Computed transverse speed of sound and mean nearest-neighbour distance for crystals of four elements

The following table holds 11 crystals of four elements together with their transverse speed of sound and mean nearest-neighbour distance, all calculated by me with LDA in CP2K.

| crystal | structure | transverse speed of sound (km/s) | mean nearest-neighbour distance (Å) |
|---|---|---|---|
| AlInBSb3 | Cc | 2.56 | 2.4181 |
| AlGaAsP | I2_12_12_1 | 3.47 | 2.3766 |
| AlGaInN3 | P3m1 | 3.87 | 1.9376 |
| Sb4Te4SeS | P2/m | 1.98 | 2.9376 |
| AlGaBiAs | I2_12_12_1 | 2.36 | 2.5159 |
| Cs2CdS2O6 | R-3m | 2.19 | 1.8913 |
| Rb2BiAsO6 | Fm-3m | 3.42 | 2.1020 |
| GeAs2Te3S | R3m | 2.14 | 2.7404 |
| ZnCdSeS | Pmm2 | 2.14 | 2.4006 |
| AlGa2As2N | P3m1 | 2.87 | 2.1844 |
| Cd2Hg2SeS3 | P3m1 | 1.58 | 2.5322 |

In most cases, the crystal with the higher transverse speed of sound has the smaller mean nearest-neighbour distance. One counterexample is AlGaAsP compared with Cs2CdS2O6. Its transverse speed of sound is higher (3.47 km/s versus 2.19 km/s), while its mean nearest-neighbour distance is larger (2.3766 Å versus 1.8913 Å). Of the crystals in the table, 5 contain sulfur. Their mean transverse speed of sound is 2.01 km/s, against 3.09 km/s for the remaining ones. Among these crystals, the transverse speed of sound of AlGaInN3 is highest, at 3.87 km/s, while that of Cd2Hg2SeS3 is lowest, at 1.58 km/s.

Some of these crystals exist only on paper, and calculations like mine do not show which of them can be made.